## Calculated density of states near the Fermi level and lattice parameter a of crystals of space group Pm-3m that contain oxygen

Calculated values of the density of states near the Fermi level and lattice parameter a are reported here for 7 crystals of space group Pm-3m that contain oxygen. All calculations used optB86b-vdW as implemented in VASP.

| crystal | DOS within 0.2 eV of the Fermi level (states/eV per atom) | a (Å) |
|---|---|---|
| CaCd3O4 | 0.1 | 4.75 |
| Cd3HgO4 | 0.1 | 4.78 |
| SrCd3O4 | 0.2 | 4.85 |
| Y3GaO | 0.5 | 4.67 |
| Y3InO | 0.6 | 4.74 |
| Y3AlO | 0.6 | 4.70 |
| Y3ScO | 1.2 | 4.83 |

The lattice parameter a ranges from 4.67 Å for Y3GaO to 4.85 Å for SrCd3O4. The density of states near the Fermi level and the lattice parameter a of these crystals do not appear to be related in any systematic way.